Calculations with PBE in the unnamed code supply the change in volume per atom, distance to the site's neighbours and maximum gap near the Fermi level of the 11 point defects in crystals that contain magnesium gathered in the following table.

| crystal | crystal structure | defect | change in volume (%) | mean distance to neighbours (Å) | max. gap near the Fermi level (eV) |
|---|---|---|---|---|---|
| LiMgP | P-62m | 5.56% Te | 2.30 | 2.88 | 0.308 |
| Mg3TeS2 | P3m1 | Al-doped, cell of 24 atoms | −0.36 | 2.57 | 1.457 |
| MgCdS2 | P3m1 | Mn-doped, cell of 36 atoms | −1.04 | 2.42 | 1.501 |
| Mg2Zn3O5 | R-3m | Y-doped, cell of 40 atoms | 4.52 | 2.23 | 1.693 |
| MgZnCdO3 | P3m1 | Li-doped, cell of 24 atoms | −1.03 | 2.21 | 1.226 |
| MgZn3O4 | I222 | F-doped, −1.5% biaxial strain in the (100) plane, cell of 32 atoms | 1.64 | 2.18 | 1.149 |
| Mg4ZnO5 | R-3m | Ga-doped, cell of 40 atoms | 1.28 | 2.17 | 2.788 |
| MgZnO2 | P-4m2 | In-doped, cell of 32 atoms | 2.81 | 2.13 | 1.560 |
| Mg3Zn2O5 | Immm | Ga-doped, cell of 50 atoms | 1.10 | 2.08 | 2.319 |
| Na6MgO4 | P6_3mc | F-doped, cell of 44 atoms | 2.53 | 2.06 | 1.738 |
| MgSeO4 | Cmcm | V-doped, cell of 36 atoms | 0.49 | 1.72 | 3.071 |

Broadly, the maximum gap near the Fermi level and the distance to the site's neighbours move in opposite directions, with some exceptions. For Mn-doped MgCdS2, the maximum gap near the Fermi level of 1.501 eV exceeds the 1.149 eV of F-doped MgZn3O4, yet its distance to the site's neighbours is larger, 2.42 Å against 2.18 Å, contrary to the trend.

Ga-doped Mg4ZnO5 and F-doped Na6MgO4 likewise run against the tendency, since Ga-doped Mg4ZnO5 combines a larger maximum gap near the Fermi level (2.788 eV versus 1.738 eV for F-doped Na6MgO4) with a distance to the site's neighbours of 2.17 Å, which is larger than the 2.06 Å found for F-doped Na6MgO4. The 8 crystals that contain oxygen have a mean maximum gap near the Fermi level of 1.943 eV, the others one of 1.089 eV. Across the table, the maximum gap near the Fermi level is largest for V-doped MgSeO4 (3.071 eV) and smallest for LiMgP with 5.56% Te (0.308 eV).